Below are the defect formation energy and maximum gap near the Fermi level of 8 point defects in crystals that contain boron, as calculated using PBE in ABINIT.

| crystal | crystal structure | defect | defect formation energy (eV) | max. gap near the Fermi level (eV) |
|---|---|---|---|---|
| B3SbP2 | P3m1 | P vacancy (site 1 of 2), cell of 23 atoms | 3.9 | 0.41 |
| Al5BP6 | Cm | Al interstitial, cell of 37 atoms | 1.7 | 0.34 |
| BN | wurtzite | Li interstitial, +1.5% biaxial strain in the (0001) plane, cell of 49 atoms | 7.3 | 5.15 |
| AlBN2 | Cm | B vacancy (site 1 of 2), cell of 31 atoms | 7.6 | 1.47 |
| TaNbB2O8 | I-4m2 | Ta-on-Nb antisite, cell of 48 atoms | -0.8 | 2.95 |
| B6P | R-3m | B vacancy (next to 6 B), cell of 27 atoms | 4.5 | 0.76 |
| Al3GaB2N6 | Cm | Al interstitial, cell of 37 atoms | 2.0 | 1.12 |
| Al6GaBN8 | P-42m | H interstitial, cell of 33 atoms | 1.7 | 2.37 |

For maximum gap near the Fermi level, the extremes are the Li interstitial in BN at 5.15 eV and the Al interstitial in Al5BP6 at 0.34 eV, the former being the largest and the latter the smallest in the table. For this set of crystals, knowing the maximum gap near the Fermi level gives little guide to the defect formation energy.